## Results for crystals of space group Imm2: density of states near the Fermi level, density and volume per atom

The table below lists the density of states near the Fermi level, density and volume per atom of 15 crystals of space group Imm2, which I calculated with PBEsol in VASP. The mean atomic mass in the table is not a result of the calculations. It follows directly from the formula.

```
crystal,DOS within 0.2 eV of the Fermi level (states/eV per atom),density (g/cm³),mean atomic mass (u),volume per atom (Å³)
CoAgIr,0.907,14.2,120,14.008
Ta3VWC5,0.445,13.3,84,10.446
TaCo2Ru2Mo,1.498,12.3,99,13.383
ScHfW2Mo2,0.688,12.2,131,17.745
VWN2,0.496,11.8,66,9.265
LaSmNi2Rh2,2.138,10.2,102,16.571
GePb5C4,0.108,9.3,116,20.599
TiTaVGe3,0.794,8.3,83,16.549
Nb2SnS,0.420,7.8,84,17.966
In2MoB2,0.317,7.6,69,15.265
TiNb3N2,0.762,7.5,59,13.073
Cu2SnO3,0.246,6.3,49,12.854
Ga2InAsN2,0.158,6.2,60,15.929
MgCd2Sn2S5,0.133,5.1,65,20.895
Ba2Si3,0.611,4.0,72,29.557
```

I find the highest density for CoAgIr, at 14.2 g/cm³, and the lowest for Ba2Si3, at 4.0 g/cm³. Broadly, I see density and mean atomic mass rising and falling together here, in the sense that a higher density tends to come with a higher mean atomic mass. Compare VWN2 and Nb2SnS. The density is 11.8 g/cm³ for VWN2 and 7.8 g/cm³ for Nb2SnS, the mean atomic mass 66 u and 84 u. Here the crystal with the higher density has the lower mean atomic mass, contrary to the trend. The heavier atoms of Nb2SnS would suggest a higher density, but they occupy more room (17.966 Å³ per atom against 9.265 Å³ for VWN2). That is what makes Nb2SnS the less dense of the two.